Density of states near the Fermi level and degree of spin polarisation near the Fermi level for a set of crystals that contain cobalt

For 10 crystals that contain cobalt, the density of states near the Fermi level and degree of spin polarisation near the Fermi level below were computed with r2SCAN using VASP 6.6.1. The crystal structures were relaxed beforehand with PBEsol.

| crystal | DOS within 0.2 eV of the Fermi level (states/eV per atom) | degree of spin polarisation (%) |
|---|---|---|
| VCo2Ge (Heusler) | 0.689 | 100.0 |
| Co7Pd (Fmmm) | 0.850 | 71.6 |
| CoNi2Pd (P2/m) | 0.918 | 70.2 |
| MnCo2Ni4Pd (P-4m2) | 0.807 | 65.0 |
| Co2NiPd (P4/mmm) | 0.807 | 64.5 |
| Fe4Co3Rh (P4/mmm) | 0.512 | 49.4 |
| CoAgAu2Sn4 (P2/m) | 0.389 | 13.0 |
| Li4In2CoPd (R3m) | 0.359 | 12.9 |
| Co3Se4 (C2/m) | 0.487 | 9.0 |
| AlCo4Ge3 (R3) | 0.345 | 2.2 |

Crystals with a higher degree of spin polarisation near the Fermi level mostly have a higher density of states near the Fermi level as well. The trend fails for VCo2Ge against CoNi2Pd. With the higher degree of spin polarisation near the Fermi level (100.0 % against 70.2 %), VCo2Ge has the lower density of states near the Fermi level (0.689 states/eV per atom against 0.918 states/eV per atom). Averaged over the 3 crystals that contain nickel, the density of states near the Fermi level is 0.844 states/eV per atom, against 0.519 states/eV per atom for the remainder. The highest density of states near the Fermi level belongs to CoNi2Pd (0.918 states/eV per atom), the lowest to AlCo4Ge3 (0.345 states/eV per atom).

Such calculations cannot tell whether each of these crystals can be made. Some exist only on paper.